**Films with (111) faces: density of states near the Fermi level and net spin moment per atom**

This section looks at 11 films with (111) faces. For each of them, the density of states near the Fermi level and net spin moment per atom were calculated with r2SCAN, using VASP. The crystal structures used here had been relaxed beforehand with a different method, PBEsol.

| crystal | crystal structure | film | DOS within 0.2 eV of the Fermi level (states/eV per atom) | net moment per atom (μB) |
|---|---|---|---|---|
| AlNi3(111) | Cu3Au type | 8.1 Å | 0.6 | 0.29 |
| Ni(111) | fcc | 18.0 Å | 1.2 | 0.73 |
| Fe3W(111) | Cu3Au type | 6.2 Å | 1.2 | 1.13 |
| FePt3(111) | Cu3Au type | 4.5 Å | 0.9 | 1.15 |
| MnPt3(111) | – | 9 Å, Mn at the surface | 0.8 | 1.18 |
| FeNi3(111) | Cu3Au type | 8.1 Å | 0.6 | 1.28 |
| Co3Pt(111) | Cu3Au type | 4.2 Å | 0.9 | 1.62 |
| Fe3Ni(111) | Cu3Au type | 8.0 Å | 1.0 | 2.29 |
| Fe3Pt(111) | Cu3Au type | 8.5 Å | 1.1 | 2.32 |
| Fe7Ru2(111) | – | 7 Å, Ru at the surface | 1.0 | 2.44 |
| Fe(111) | – | 7 Å, Fe at the surface | 0.7 | 2.70 |

For this set of crystals, the net spin moment per atom does not follow the density of states near the Fermi level in any obvious way. The largest net spin moment per atom is found for Fe(111) and the smallest for AlNi3(111), with values of 2.70 μB and 0.29 μB.